Calculated transverse speed of sound, density and Young's modulus of crystals of space group P2/m that contain platinum

The table below lists the transverse speed of sound, density and Young's modulus of 19 crystals of space group P2/m that contain platinum, all calculated with EAM in LAMMPS 22 Jul 2025.

\begin{tabular}{lrrr}
\hline
crystal & transverse speed of sound (km/s) & density (g/cm³) & Young's modulus (GPa) \\
\hline
AgAu2Pt & 1.4 & 17.803 & 93 \\
Au2PdPt & 1.4 & 18.248 & 104 \\
Cu2AgPt & 1.8 & 13.083 & 115 \\
FeNi2Pt3 & 1.8 & 16.567 & 151 \\
FeNiPt2 & 1.8 & 16.566 & 151 \\
CoCuPt2 & 1.9 & 16.546 & 162 \\
CoNi2Pt3 & 1.9 & 16.594 & 164 \\
CoNiPt & 1.9 & 14.383 & 148 \\
Co2CuPt & 2.0 & 13.166 & 146 \\
CoNiPdPt & 2.1 & 13.466 & 166 \\
CoNi2Pt & 2.2 & 13.267 & 177 \\
CoPd2Pt & 2.3 & 14.000 & 195 \\
Co4NiCu2Pt & 2.3 & 11.084 & 159 \\
Fe4Ni5Pt & 2.3 & 10.441 & 151 \\
Fe2Ni4CuPt & 2.4 & 10.978 & 163 \\
Fe2Ni8PdPt & 2.5 & 10.633 & 173 \\
Co3Ni4Pt & 2.5 & 11.187 & 185 \\
Co4Ni8PdPt & 2.6 & 10.277 & 180 \\
AlAgPt2Mo12 & 3.2 & 10.700 & 277 \\
\hline
\end{tabular}

AlAgPt2Mo12 has the highest Young's modulus in the table, at 277 GPa, and AgAu2Pt has the lowest Young's modulus, at 93 GPa. As a rule, though not a strict one, the Young's modulus increases along with the transverse speed of sound. One exception is given by Fe4Ni5Pt and CoNi2Pt3: the transverse speed of sound is higher for Fe4Ni5Pt (2.3 km/s) than for CoNi2Pt3 (1.9 km/s), while the Young's modulus is lower for Fe4Ni5Pt (151 GPa) than for CoNi2Pt3 (164 GPa).

These results say nothing about whether every crystal here can be made. Some are known only from calculations.